**Crystals that contain tantalum: mean nearest-neighbour distance, bulk modulus, density and formation energy**

Below are 7 crystals that contain tantalum. For each one, the table gives mean nearest-neighbour distance, bulk modulus, density and formation energy. The values come from PET-MAD-S 1.6 calculations in UPET.

| crystal | structure | mean nearest-neighbour distance (Å) | bulk modulus (GPa) | density (g/cm³) | formation energy (eV/atom) |
|---|---|---|---|---|---|
| TaVSi | P3m1 | 2.5282 | 166 | 9.20 | 0.045 |
| TiTaSi3Ge | C2 | 2.5553 | 147 | 7.35 | -0.448 |
| TaNbGeSe | P1 | 2.6157 | 160 | 10.07 | -0.502 |
| Ta4V3C7 | R-3m | 2.1543 | 241 | 11.17 | -0.659 |
| Ta4NbC5 | R-3m | 2.2284 | 247 | 13.06 | -0.726 |
| HfTa5C6 | P-3m1 | 2.2366 | 252 | 14.15 | -0.806 |
| TaVN | P3m1 | 2.0696 | 243 | 11.47 | -0.942 |

There is a tendency here. A higher density mostly means a higher bulk modulus. TaNbGeSe and TaVSi are one exception. The density of TaNbGeSe is higher (10.07 g/cm³ against 9.20 g/cm³). But its bulk modulus is lower (160 GPa against 166 GPa). Group the crystals. 3 of them contain carbon, with a mean bulk modulus of 247 GPa. The others give a mean of 179 GPa.